We calculated the density and volume per atom of 11 crystals of three elements with PET-OMAD-S, using UPET 0.3.1, and the results are listed below. The mean atomic mass does not come out of the calculations but follows from the chemical formula.

| crystal | structure | mean atomic mass (u) | density (g/cm³) | volume per atom (Å³) |
|---|---|---|---|---|
| CdAuPb8 | C222 | 196.7 | 11.175 | 29.2 |
| InAgAu | half-Heusler | 139.9 | 10.726 | 21.7 |
| AlIn4Sb5 | Cm | 109.5 | 5.447 | 33.4 |
| SnPb3S4 | Pmm2 | 108.6 | 7.125 | 25.3 |
| ZrHf5N6 | C2/m | 89.0 | 12.922 | 11.4 |
| NbMoN2 | Pmma | 54.2 | 8.817 | 10.2 |
| InCuO2 | R3m | 52.6 | 6.482 | 13.5 |
| HfNb3O8 | R-3m | 48.8 | 7.936 | 10.2 |
| B2SbN | P3m1 | 39.3 | 5.570 | 11.7 |
| LiFeP | P4/nmm | 31.3 | 4.025 | 12.9 |
| Mg3N2O8 | P2_1/c | 17.6 | 2.781 | 10.5 |

Crystals with a larger volume per atom tend to have a higher mean atomic mass as well, though not in every case. The tendency does not hold for LiFeP and NbMoN2. The volume per atom of LiFeP is 12.9 Å³ and that of NbMoN2 is 10.2 Å³, but the mean atomic mass of LiFeP (31.3 u) is lower than that of NbMoN2 (54.2 u).